The table lists the mean nearest-neighbour distance, lattice parameter c and density of 9 crystals with the wurtzite structure, calculated with CHGNet 0.3.0 in the chgnet package.

| crystal | mean nearest-neighbour distance (Å) | c (Å) | density (g/cm³) |
|---|---|---|---|
| MnN | 1.861 | 5.105 | 5.77 |
| BP | 1.964 | 5.228 | 2.97 |
| SnC | 2.202 | 5.894 | 6.59 |
| GaP | 2.381 | 6.366 | 4.02 |
| AlP | 2.385 | 6.372 | 2.30 |
| InP | 2.579 | 6.899 | 4.58 |
| CdSe | 2.687 | 7.218 | 5.31 |
| ZnTe | 2.680 | 7.258 | 5.41 |
| InSb | 2.869 | 7.814 | 5.37 |

In most cases, a larger mean nearest-neighbour distance was accompanied by a larger lattice parameter c. For CdSe and ZnTe, the relation was reversed: CdSe had the larger mean nearest-neighbour distance (2.687 Å, compared with 2.680 Å), yet its lattice parameter c (7.218 Å) was smaller than that of ZnTe (7.258 Å). Of the crystals in the table, InSb had the largest lattice parameter c (7.814 Å) and MnN the smallest lattice parameter c (5.105 Å).